## Results for crystals that contain copper, volume per atom and density

Calculated here with PBE in VASP: volume per atom and density of 8 crystals that contain copper, one row per crystal. The column for mean atomic mass is fixed by each formula and was not calculated.

```
crystal             mean atomic mass (u)  volume per atom (Å³)  density (g/cm³)
CuO (WC type)                      39.77                   9.7             6.82
NiCu2O3 (P6/mmm)                   38.96                  10.8             6.01
LiMgZn3Cu4Si3 (P1)                 47.15                  14.5             5.41
CuW3 (Pm-3n)                      153.77                  15.2            16.75
CuAu (P2_13)                      130.26                  15.4            14.01
Cu4Bi2S (P-3m1)                   100.60                  19.2             8.71
CuSn2 (P-6m2)                     100.32                  22.5             7.39
La4ZnCu (F-43m)                   114.09                  31.1             6.10
```

CuW3 has the highest density of the set, 16.75 g/cm³, while the lowest density is that of LiMgZn3Cu4Si3, 5.41 g/cm³. Set side by side, mean atomic mass and density mostly move in the same direction, a higher mean atomic mass going with a higher density.

An exception is La4ZnCu against CuSn2. Its mean atomic mass is higher (114.09 u against 100.32 u), yet its density is lower (6.10 g/cm³ against 7.39 g/cm³). Volume per atom explains it. At 31.1 Å³ for La4ZnCu against 22.5 Å³ for CuSn2, the extra room outweighs the heavier atoms of La4ZnCu, leaving it less dense.